## Crystals that contain silicon: formation energy and mean nearest-neighbour distance

Below are the formation energy and mean nearest-neighbour distance of 11 crystals that contain silicon. They were calculated with LAK. The program was VASP.

| crystal | structure | formation energy (eV/atom) | mean nearest-neighbour distance (Å) |
|---|---|---|---|
| NbWSi3Ge | Cm | -0.189 | 2.647 |
| Ga3Ir4Si | Im-3m | -0.369 | 2.630 |
| TiVSi2 | R-3m | -0.135 | 2.481 |
| SiGeSn2 | R3m | 0.243 | 2.640 |
| Li2La2Si2Ge | Cmc2_1 | -0.653 | 2.748 |
| CoPdSi4 | P4/mmm | -0.093 | 2.350 |
| Si3Ge5 | Cm | 0.047 | 2.430 |
| WSiC2 | P3m1 | 0.193 | 1.948 |
| Si4Ge3Sn3 | Imm2 | 0.148 | 2.524 |
| HfSiO4 | I4_1/amd | -3.549 | 1.706 |
| TiSiGe | F222 | -0.307 | 2.593 |

Among these crystals, the mean nearest-neighbour distance is largest for Li2La2Si2Ge (2.748 Å). It is smallest for HfSiO4 (1.706 Å). In this table, the mean nearest-neighbour distance and the formation energy show no clear relation.